## Calculated heat capacity at 300 K and volume per atom of crystals of two elements

This page collects heat capacity at 300 K and volume per atom for 10 crystals of two elements. All values come from PET-OMAD-S calculations in UPET.

| crystal | structure | isobaric heat capacity at 300 K (J/(K·mol of atoms)) | volume per atom (Å³) |
|---|---|---|---|
| CdAs2 | I4_122 | 24 | 24.8 |
| Si2Sn | P3m1 | 22 | 24.4 |
| InAs | NiAs type | 25 | 23.0 |
| YAg | CsCl type | 25 | 23.0 |
| Pd3Pb | Cu3Au type | 25 | 16.5 |
| TiBe | CsCl type | 20 | 12.3 |
| CaF2 | Pnma | 23 | 12.2 |
| SiC | P6_3mc | 14 | 10.3 |
| LiF | rock salt | 21 | 8.0 |
| SiC7 | P-43m | 10 | 6.8 |

The 3 crystals that contain silicon have a mean heat capacity at 300 K of 15 J/(K·mol of atoms), the others one of 23 J/(K·mol of atoms). Crystals with a larger volume per atom mostly have a higher heat capacity at 300 K as well. One departure is seen for Si2Sn, whose volume per atom of 24.4 Å³ is larger than the 16.5 Å³ of Pd3Pb, while its heat capacity at 300 K of 22 J/(K·mol of atoms) is lower than the 25 J/(K·mol of atoms) of Pd3Pb.